**Table of work function and density of states near the Fermi level: films with (10-10) faces that contain silver**

Calculated with PBEsol in GPAW, the work function and density of states near the Fermi level of 10 films with (10-10) faces that contain silver are collected in the table below.

```
crystal,crystal structure,film,work function (eV),DOS within 0.2 eV of the Fermi level (states/eV per atom)
Ag3Au(10-10),–,"10 Å, Au at the surface",5.0,0.280
CuAg3(10-10),–,"10 Å, Cu at the surface",4.6,0.300
Ag(10-10),P6_3/mmc,4.9 Å,4.6,0.266
Zn3Ga3AgAu2(10-10),–,"12 Å, Ag at the surface",4.6,0.341
MgAgPtSi(10-10),–,"7 Å, Ag at the surface",4.5,0.474
Al9Cu7Ag2(10-10),–,"7 Å, Ag at the surface",4.4,0.301
ScAgGe(10-10),P-62m,3.9 Å,4.2,1.085
Sc2AgAuGe2(10-10),–,"8 Å, Au at the surface",4.1,0.509
Sc2ZnAgGe2(10-10),–,"8 Å, Zn at the surface",4.0,0.769
Li6ZnAg(10-10),R-3m,3.9 Å,2.7,0.467
```

Crystals with a larger work function mostly have a lower density of states near the Fermi level. ScAgGe(10-10) and Li6ZnAg(10-10) run against this tendency: ScAgGe(10-10) has the larger work function (4.2 eV against 2.7 eV), yet its density of states near the Fermi level is higher, 1.085 states/eV per atom against 0.467 states/eV per atom. The 3 crystals that contain germanium have a mean density of states near the Fermi level of 0.788 states/eV per atom, the others one of 0.347 states/eV per atom. The density of states near the Fermi level ranges from 0.266 states/eV per atom for Ag(10-10) to 1.085 states/eV per atom for ScAgGe(10-10).